Calculated with optPBE-vdW in VASP, the minimum direct gap and volume per atom of 12 crystals of two elements are collected in the table below. The mean atomic mass is not a calculated result. It follows directly from the formula.

| crystal | structure | minimum direct gap (eV) | volume per atom (Å³) | mean atomic mass (u) |
|---|---|---|---|---|
| BeO | rock salt | 8.428 | 6.1 | 12.51 |
| BeO | P4_2/mnm | 7.259 | 7.3 | 12.51 |
| BP | zinc blende | 3.468 | 11.9 | 20.89 |
| CO2 | P4_2/mnm | 6.835 | 14.6 | 14.67 |
| BaO2 | I4/mmm | 2.534 | 17.0 | 56.44 |
| ZnS | P3m1 | 1.971 | 20.4 | 48.72 |
| ZnS | P6_3mc | 1.993 | 20.4 | 48.72 |
| HgS | P3_221 | 1.437 | 26.4 | 116.33 |
| Te2C | P4_2/mnm | 1.553 | 39.1 | 89.07 |
| SiI3 | R-3 | 2.637 | 43.7 | 102.20 |
| GeI3 | R-3 | 1.641 | 45.1 | 113.33 |
| SnI3 | R-3 | 1.465 | 50.4 | 124.85 |

Volume per atom ranges from 6.1 Å³ for BeO (rock salt) up to 50.4 Å³ for SnI3. Crystals with a larger volume per atom mostly have a higher mean atomic mass as well, though not in every case. Against the tendency, SiI3 shows a larger volume per atom than HgS (43.7 Å³ vs. 26.4 Å³), while its mean atomic mass is lower (102.20 u vs. 116.33 u).